### Point defects in crystals that contain chromium: distance to the site's neighbours and maximum atomic spin moment

Here the distance to the site's neighbours and maximum atomic spin moment of 10 point defects in crystals that contain chromium are shown. Each value was calculated in the unnamed code, with r2SCAN+rVV10 as the method.

\begin{tabular}{lrrrr}
\hline
crystal & crystal structure & defect & mean distance to neighbours (Å) & max. spin moment of an atom (μB) \\
\hline
MgMnCr4Se8 & F-43m & Ti-doped, cell of 28 atoms & 2.601 & 4.36 \\
CrCl3 & R-3 & Mn-doped, cell of 32 atoms & 2.379 & 3.72 \\
MgCrF6 & R-3 & Fe-doped, cell of 32 atoms & 1.848 & 3.53 \\
CrF2 & P2\_1/c & 12.5\% O, −1.2\% biaxial strain in the (100) plane & 1.903 & 3.07 \\
Rb3Cr2Cl9 & P6\_3/mmc & Ta-doped, cell of 28 atoms & 2.437 & 2.96 \\
CrRh3 & Cu3Au type & Mo-doped, cell of 32 atoms & 2.676 & 2.79 \\
CrCuS2 & R3m & Sn-doped, cell of 28 atoms & 2.666 & 2.71 \\
CrIr3 & Cu3Au type & W-doped, cell of 32 atoms & 2.699 & 2.44 \\
CrIn2TeO8 & Cmmm & N-doped, cell of 24 atoms & 1.626 & 1.82 \\
CrO3 & Ama2 & N-doped, cell of 32 atoms & 1.774 & 0.57 \\
\hline
\end{tabular}

For Ti-doped MgMnCr4Se8, the maximum atomic spin moment is largest in the table, at 4.36 μB. For N-doped CrO3, it is smallest, at 0.57 μB. No clear relation between distance to the site's neighbours and maximum atomic spin moment can be seen in this table.